Listed below are 14 point defects in crystals that contain yttrium together with their distance to the site's neighbours, density of states near the Fermi level and change in volume per atom, as calculated with PBEsol using VASP.

| crystal | crystal structure | defect | mean distance to neighbours (Å) | DOS within 0.4 eV of the Fermi level (states/eV per atom) | change in volume (%) |
|---|---|---|---|---|---|
| YB6 | Pm-3m | 16.7% C | 1.63 | 0.24 | −3.12 |
| Y2CoRu3 | R-3m | 25% Hf | 3.04 | 1.08 | −2.36 |
| Y2PN | R-3m | Ba-doped, cell of 28 atoms | 2.85 | 0.20 | 3.52 |
| Y3TiO6 | P-62m | 8.33% P | 2.29 | 0.37 | 5.33 |
| YTaSi2 | Pmc2_1 | 25% Hf | 2.81 | 0.35 | 1.70 |
| SrYPb6 | Fm-3m | Ag-doped, cell of 32 atoms | 3.37 | 0.43 | −1.34 |
| YHfC4 | Pmmm | 16.7% Ca | 2.79 | 0.21 | 0.36 |
| YRu3B2 | P6/mmm | 16.7% Lu | 3.10 | 0.65 | −0.22 |
| YRu2Si2 | I4/mmm | La-doped, cell of 25 atoms | 3.23 | 0.52 | 1.28 |
| YOs2 | P6_3/mmc | 25% Ca | 3.13 | 0.94 | −0.21 |
| YSb | rock salt | S-doped, cell of 32 atoms | 2.96 | 0.18 | −1.66 |
| YRh2Si2 | I4/mmm | Pt-doped, cell of 25 atoms | 2.43 | 0.43 | 0.21 |
| YNiC2 | Amm2 | Pd-doped, cell of 32 atoms | 2.06 | 0.31 | 1.65 |
| YAl2 | cubic Laves | Si-doped, cell of 24 atoms | 2.76 | 0.48 | −1.07 |

Of all entries, Y3TiO6 with 8.33% P shows the largest change in volume per atom and YB6 with 16.7% C the smallest, with values of 5.33 % and −3.12 %. Within this set, the density of states near the Fermi level does not follow the change in volume per atom in any clear way.